The values in the table come from LDA calculations in Quantum ESPRESSO and give the lattice parameter a and elastic constant C33 of 6 crystals of the WC type.

```
crystal  a (Å)  C33 (GPa)
NbN      2.919     841.76
WP       3.197     568.12
NbC      3.011     746.85
NbAs     3.366     370.68
WN       2.832     790.07
NbP      3.275     424.83
```

NbAs has the largest lattice parameter a in the table, 3.366 Å, and WN has the smallest, 2.832 Å. On the whole, the lattice parameter a falls as the elastic constant C33 rises, with some exceptions.

Compared with WN, NbN has a higher elastic constant C33, 841.76 GPa against 790.07 GPa, but a lattice parameter a that is larger, 2.919 Å against 2.832 Å. The series NbN 2.919 Å, NbP 3.275 Å, NbAs 3.366 Å differs only in one element, taken from successive rows of one group, and the lattice parameter a rises throughout.